The following table gathers the mean nearest-neighbour distance, maximum zone-centre phonon frequency without LO shift, formation energy and minimum optical phonon frequency of 9 crystals of space group P4mm. All values come from calculations with SevenNet-l3i5, carried out in SevenNet 0.13.0.

| crystal | mean nearest-neighbour distance (Å) | max. phonon at Γ, no LO shift (cm⁻¹) | formation energy (eV/atom) | min. optical phonon at Γ (cm⁻¹) |
|---|---|---|---|---|
| Nb2Cr2CN | 2.06 | 669.87 | -0.535 | -62.57 |
| HfNi2PdGe2 | 2.47 | 272.38 | -0.562 | 61.35 |
| BaCaZr2O6 | 2.18 | 746.90 | -3.158 | -66.18 |
| Mg2TiSnO6 | 1.94 | 828.91 | -2.237 | -104.56 |
| CaZr2PbO6 | 2.13 | 749.99 | -2.778 | -40.06 |
| Hf3Ti5N8 | 2.12 | 567.17 | -1.757 | 106.91 |
| TaNb2Ru2W | 2.75 | 168.05 | -0.165 | 28.39 |
| Sr2HfTiO6 | 2.10 | 752.91 | -3.248 | -192.08 |
| Co3Ni3Cu2 | 2.47 | 306.10 | 0.029 | 139.52 |

In most cases, a crystal with a higher maximum zone-centre phonon frequency without LO shift has a lower formation energy, though this should be read as a tendency rather than a strict rule. The tendency does not hold for Mg2TiSnO6 and BaCaZr2O6. With a higher maximum zone-centre phonon frequency without LO shift (828.91 cm⁻¹ against 746.90 cm⁻¹), Mg2TiSnO6 still has a higher formation energy (-2.237 eV/atom against -3.158 eV/atom). The 4 crystals that contain oxygen have a mean formation energy of -2.855 eV/atom, while the remaining ones average -0.598 eV/atom. The formation energy is highest for Co3Ni3Cu2, where it reaches 0.029 eV/atom, and lowest for Sr2HfTiO6, where it comes to -3.248 eV/atom. In the table of phonon frequencies, a negative entry should be read as an imaginary frequency, and an imaginary frequency tells us that the structure is not stable in this form.